The following table gives the work function and mean nearest-neighbour distance of 15 films with (001) faces. Every value in it was calculated with LDA in CP2K 2026.2.

```
crystal,crystal structure,film,work function (eV),mean nearest-neighbour distance (Å)
Mg2PbSe3(001),–,"9 Å, Mg at the surface",5.08,2.8170
Al(001),fcc,8.0 Å,4.37,2.8060
GeSb(001),rock salt,11.4 Å,4.84,2.7191
MnSe(001),rock salt,12.8 Å,3.90,2.5688
Al2GaAs3(001),Immm,22.4 Å,4.67,2.5626
TiCu2(001),Cmcm,8.7 Å,4.82,2.5162
TiSiGe(001),C2/c,8.7 Å,3.90,2.4982
TiSi2(001),Fddd,8.6 Å,3.90,2.4771
Al3Ni2(001),–,"10 Å, Ni at the surface",4.63,2.4283
TiSi(001),Pnma,9.8 Å,4.21,2.4278
Ni(001),fcc,3.5 Å,5.20,2.3453
CdO(001),rock salt,4.7 Å,5.26,2.3241
Ni3Si2Ge(001),–,"8 Å, Ge at the surface",4.48,2.2564
Ti2N(001),I4_1/amd,8.9 Å,3.77,2.0255
NiB(001),Cmcm,7.4 Å,5.37,1.9023
```

The mean nearest-neighbour distance ranges from 1.9023 Å for NiB(001) up to 2.8170 Å for Mg2PbSe3(001). Knowing the mean nearest-neighbour distance of a crystal in this table tells us little about its work function.